# Computed change in volume per atom, distance to the site's neighbours and substitution energy of lithium-doped crystals

For 10 lithium-doped crystals, change in volume per atom, distance to the site's neighbours and substitution energy were computed with PET-OMAD-S, using UPET, and are collected below.

```
crystal    crystal structure                      defect  change in volume (%)  mean distance to neighbours (Å)  substitution energy (eV)
Ag2SeO4                 Fddd  Li-doped, cell of 28 atoms                  -2.0                            2.396                      -3.4
HgS              zinc blende  Li-doped, cell of 32 atoms                  -1.6                            2.408                      -1.3
CdHg3Te4               P-43m  Li-doped, cell of 32 atoms                  -1.2                            2.700                      -0.5
Mg3Ni3As4              P-43m  Li-doped, cell of 30 atoms                  -0.7                            2.735                      -0.2
W                        bcc  Li-doped, cell of 32 atoms                  -0.6                            2.727                       1.7
HgPt2Se3               P-3m1  Li-doped, cell of 36 atoms                  -0.3                            2.530                       0.2
Zn3Ga2Se6                 R3  Li-doped, cell of 33 atoms                   0.2                            2.475                       0.0
WSi2                  I4/mmm  Li-doped, cell of 27 atoms                   0.2                            2.624                       2.2
ScCu2                 I4/mmm  Li-doped, cell of 27 atoms                   0.7                            2.720                       0.5
Ba3Al3Ga2           P6_3/mmc  Li-doped, cell of 32 atoms                   0.8                            2.721                       1.2
```

- At the top of the range sits Li-doped WSi2, with a substitution energy of 2.2 eV. Li-doped Ag2SeO4 is at the bottom with -3.4 eV.
- Sorting by change in volume per atom roughly sorts by substitution energy as well, with a larger change in volume per atom usually meaning a higher substitution energy.
- An exception is Li-doped Zn3Ga2Se6 against Li-doped W. Its change in volume per atom is larger (0.2 % against -0.6 %), yet its substitution energy is lower (0.0 eV against 1.7 eV).
- One more exception: Li-doped Ba3Al3Ga2 has a larger change in volume per atom than Li-doped WSi2 (0.8 % against 0.2 %), and yet its substitution energy of 1.2 eV is lower than Li-doped WSi2's 2.2 eV.
- Averaged over the 3 crystals that contain selenium, the substitution energy is -1.1 eV. The remaining crystals average 0.5 eV.

For the defect energies, atoms are exchanged with the pure elements and the defects are neutral.